# Crystals of space group P4mm: calculated elastic constant C44, volume per atom and density

The table below lists the elastic constant C44, volume per atom and density of 11 crystals of space group P4mm, all of which were calculated with PET-OMat-S in UPET.

```
crystal     C44 (GPa)  volume per atom (Å³)  density (g/cm³)
HfFeCo3Ni3        114                  12.0            10.20
Na2Re2AsP          27                  19.0             7.63
Fe4CoNi2Pt         92                  12.2            10.15
TiCoRuW           100                  14.0            11.60
Cr2Cu2AsP          43                  13.1             7.09
CoNiRu2Si8         68                  14.1             5.33
CoNiPdPt          106                  13.3            13.08
MgFeCuMo           91                  14.4             6.91
SrCaAl7Ge          12                  21.6             2.99
NiPtSiGe           59                  14.1            10.43
KSbSO2             26                  19.5             3.83
```

Among these crystals, HfFeCo3Ni3 has the highest elastic constant C44, at 114 GPa, while SrCaAl7Ge has the lowest, at 12 GPa. There is a general tendency for the volume per atom to be smaller where the elastic constant C44 is higher, even if not every crystal follows it. The comparison between MgFeCuMo and Cr2Cu2AsP runs the other way. Although the elastic constant C44 of MgFeCuMo is higher, at 91 GPa against 43 GPa, its volume per atom is larger, at 14.4 Å³ against 13.1 Å³. With an elastic constant C44 of 106 GPa against 92 GPa for Fe4CoNi2Pt, CoNiPdPt too has the higher elastic constant C44 of its pair, and yet its volume per atom, at 13.3 Å³, is larger than the 12.2 Å³ found for Fe4CoNi2Pt. The mean elastic constant C44 of the 5 crystals that contain cobalt is 96 GPa. The crystals that remain have a mean elastic constant C44 of 43 GPa.